# Table of transverse speed of sound, Fermi velocity and density of states near the Fermi level for crystals that contain titanium

The table covers 13 crystals that contain titanium. Their transverse speed of sound, Fermi velocity and density of states near the Fermi level were not measured but calculated, using LDA as implemented in VASP.

```json
[
  {"crystal": "TiTaW2", "structure": "Cmm2", "transverse speed of sound (km/s)": 2.2, "mean Fermi velocity (×10⁵ m/s)": 3.849, "DOS within 0.2 eV of the Fermi level (states/eV per atom)": 1.08},
  {"crystal": "Ti2MnCr", "structure": "Heusler", "transverse speed of sound (km/s)": 2.3, "mean Fermi velocity (×10⁵ m/s)": 3.398, "DOS within 0.2 eV of the Fermi level (states/eV per atom)": 1.59},
  {"crystal": "HfTi2Fe", "structure": "P4/mmm", "transverse speed of sound (km/s)": 2.5, "mean Fermi velocity (×10⁵ m/s)": 2.999, "DOS within 0.2 eV of the Fermi level (states/eV per atom)": 1.07},
  {"crystal": "TiInCu2", "structure": "Heusler", "transverse speed of sound (km/s)": 2.5, "mean Fermi velocity (×10⁵ m/s)": 4.468, "DOS within 0.2 eV of the Fermi level (states/eV per atom)": 0.47},
  {"crystal": "TiNiWMo", "structure": "F-43m", "transverse speed of sound (km/s)": 2.6, "mean Fermi velocity (×10⁵ m/s)": 2.674, "DOS within 0.2 eV of the Fermi level (states/eV per atom)": 1.22},
  {"crystal": "Ti2AlMo", "structure": "Heusler", "transverse speed of sound (km/s)": 2.8, "mean Fermi velocity (×10⁵ m/s)": 3.151, "DOS within 0.2 eV of the Fermi level (states/eV per atom)": 0.72},
  {"crystal": "TiMo2", "structure": "CdI2 type", "transverse speed of sound (km/s)": 2.9, "mean Fermi velocity (×10⁵ m/s)": 4.155, "DOS within 0.2 eV of the Fermi level (states/eV per atom)": 0.98},
  {"crystal": "TiTaSi2", "structure": "Pmmm", "transverse speed of sound (km/s)": 3.1, "mean Fermi velocity (×10⁵ m/s)": 5.303, "DOS within 0.2 eV of the Fermi level (states/eV per atom)": 0.53},
  {"crystal": "TiAs", "structure": "rock salt", "transverse speed of sound (km/s)": 3.4, "mean Fermi velocity (×10⁵ m/s)": 4.499, "DOS within 0.2 eV of the Fermi level (states/eV per atom)": 0.74},
  {"crystal": "TiMoSi2", "structure": "Pmmm", "transverse speed of sound (km/s)": 3.8, "mean Fermi velocity (×10⁵ m/s)": 5.013, "DOS within 0.2 eV of the Fermi level (states/eV per atom)": 0.52},
  {"crystal": "HfTiN2", "structure": "P4/mmm", "transverse speed of sound (km/s)": 4.3, "mean Fermi velocity (×10⁵ m/s)": 7.778, "DOS within 0.2 eV of the Fermi level (states/eV per atom)": 0.38},
  {"crystal": "TiN", "structure": "rock salt", "transverse speed of sound (km/s)": 6.1, "mean Fermi velocity (×10⁵ m/s)": 7.369, "DOS within 0.2 eV of the Fermi level (states/eV per atom)": 0.40},
  {"crystal": "TiC", "structure": "rock salt", "transverse speed of sound (km/s)": 6.2, "mean Fermi velocity (×10⁵ m/s)": 5.472, "DOS within 0.2 eV of the Fermi level (states/eV per atom)": 0.15}
]
```

The highest transverse speed of sound in the table belonged to TiC (6.2 km/s), the lowest to TiTaW2 (2.2 km/s). In most pairs of crystals, the one with the higher density of states near the Fermi level had the lower transverse speed of sound. TiAs and TiInCu2 did not fit this. The density of states near the Fermi level of TiAs was higher (0.74 states/eV per atom against 0.47 states/eV per atom), but its transverse speed of sound, 3.4 km/s, was higher than the 2.5 km/s of TiInCu2.